Calculated electron affinity, ionisation energy and band gap are given here for 16 films that contain magnesium. The method is HSE06, and the program is VASP. Before these calculations, all structures were relaxed with PBE.

| crystal | crystal structure | film | electron affinity (eV) | ionisation energy (eV) | band gap (eV) |
|---|---|---|---|---|---|
| CaMgAl4Si4(11-20) | – | 8 Å, Mg at the surface | 4.01 | 4.543 | 0.5 |
| MgHg2Te2Se(100) | I-4m2 | 4.6 Å | 3.94 | 5.910 | 2.0 |
| MgSiP2(010) | Pna2_1 | 12.1 Å | 3.71 | 6.137 | 2.4 |
| Mg2ZnCdO4(010) | Cm | 5.1 Å | 3.41 | 6.606 | 3.2 |
| Mg3Bi2(11-20) | P-3m1 | 4.7 Å | 3.35 | 4.823 | 1.5 |
| MgSnPb4S6(110) | P2/m | 3.6 Å | 3.33 | 4.118 | 0.8 |
| Mg4TeSe3(11-20) | R3m | 8.7 Å | 3.24 | 6.391 | 3.2 |
| MgMnS2(010) | Cm | 3.6 Å | 3.19 | 5.497 | 2.3 |
| MgTe(110) | zinc blende | 20.7 Å | 3.19 | 6.386 | 3.2 |
| MgZnO2(11-20) | P3m1 | 6.6 Å | 3.15 | 6.961 | 3.8 |
| MgPbSeS(11-20) | R3m | 8.1 Å | 3.04 | 5.707 | 2.7 |
| Mg2SeS(11-20) | R3m | 10.3 Å | 3.03 | 6.799 | 3.8 |
| MgAl2N2(11-20) | R-3m | 6.1 Å | 2.78 | 4.316 | 1.5 |
| MgZrN2(11-20) | R-3m | 8.0 Å | 2.60 | 4.354 | 1.8 |
| MgSiN2(010) | Pna2_1 | 13.0 Å | 2.14 | 6.353 | 4.2 |
| LiMgH3(11-20) | R3c | 9.9 Å | 2.08 | 6.100 | 4.0 |

The ionisation energy ranges from 4.118 eV for MgSnPb4S6(110) to 6.961 eV for MgZnO2(11-20). The table shows a tendency. As the ionisation energy grows, the band gap mostly grows as well. The tendency fails for Mg2ZnCdO4(010) and LiMgH3(11-20). The ionisation energy is 6.606 eV for Mg2ZnCdO4(010) and 6.100 eV for LiMgH3(11-20). The band gap is 3.2 eV for Mg2ZnCdO4(010) and 4.0 eV for LiMgH3(11-20), so that of Mg2ZnCdO4(010) is smaller. For MgSiP2(010) the ionisation energy is 6.137 eV, close to the 6.100 eV of LiMgH3(11-20). The band gap of MgSiP2(010), 2.4 eV, differs clearly from the 4.0 eV of LiMgH3(11-20).